Calculations with PBEsol in the unnamed plane-wave code gave density of states near the Fermi level and maximum shift of a host atom for 14 point defects in crystals that contain nickel. The results are listed below.

| crystal | crystal structure | defect | DOS within 0.4 eV of the Fermi level (states/eV per atom) | max. shift of a host atom (Å) |
|---|---|---|---|---|
| FeNi | Fmmm | Ni-on-Fe antisite (next to 6 Fe and 6 Ni), cell of 32 atoms | 0.991 | 0.02 |
| AlNi | CsCl type | Ni vacancy, cell of 31 atoms | 0.428 | 0.05 |
| Nb2Al3Ni | P6_3/mmc | Al-on-Nb antisite, cell of 36 atoms | 0.522 | 0.05 |
| Zn2NiCu | Pmmm | Ni vacancy, cell of 31 atoms | 0.382 | 0.05 |
| MnZnNi6 | P4/mmm | Ni vacancy (site 1 of 2), cell of 31 atoms | 1.231 | 0.07 |
| SrGa2NiPt | P4/nmm | Ga vacancy (4-fold site), cell of 29 atoms | 0.510 | 0.08 |
| Co2NiSi6 | I4/mmm | Co vacancy, cell of 35 atoms | 0.222 | 0.10 |
| Co3Ni2Si10 | R-3m | Si vacancy (site 2 of 5), cell of 44 atoms | 0.261 | 0.11 |
| NiSbSe | P2_13 | Sb vacancy, cell of 23 atoms | 0.526 | 0.11 |
| NiPdSi2 | Pmn2_1 | Pd-on-Ni antisite, cell of 32 atoms | 0.282 | 0.13 |
| Ti4Ni3PtSi4 | Pm | Si vacancy (site 1 of 4), cell of 23 atoms | 0.682 | 0.18 |
| VNi2 | Immm | V vacancy, cell of 26 atoms | 0.980 | 0.20 |
| AlNiCu2 | F-43m | Cu vacancy (next to 4 Al and 4 Cu), cell of 31 atoms | 0.411 | 0.24 |
| LiNiP2O7 | C2 | O vacancy (site 2 of 4), cell of 32 atoms | 0.389 | 1.23 |

The density of states near the Fermi level is highest for the Ni vacancy in MnZnNi6 (1.231 states/eV per atom) and lowest for the Co vacancy in Co2NiSi6 (0.222 states/eV per atom). No clear link between the density of states near the Fermi level and the maximum shift of a host atom appears here.